Bulk modulus and formation energy for crystals of three elements

The data set covers 10 crystals of three elements. Their bulk modulus and formation energy are computed values, from PET-MAD-S 1.6+D3(BJ) calculations run in UPET.

```
crystal           bulk modulus (GPa)  formation energy (eV/atom)
SbAsI6 (R3)                    12.88                     −0.5645
Hg4Se3S (Cm)                   22.38                     −0.2465
Ba3CaBr8 (Pm-3m)               29.76                     −2.6772
BiSbSe3 (R3m)                  36.42                     −0.3658
Sn4SeS7 (Pm)                   39.35                     −0.5792
In2SbP (R3m)                   53.80                     −0.2273
Y5AlAs6 (P-6m2)                61.56                     −1.3090
Y4As2Se3 (P-6m2)               64.10                     −1.6956
Al4SbAs3 (R3m)                 64.90                     −0.4747
W2TeS3 (P-6m2)                 67.21                     −0.7304
```

Sorting by formation energy does not bring the values of bulk modulus into any recognisable order.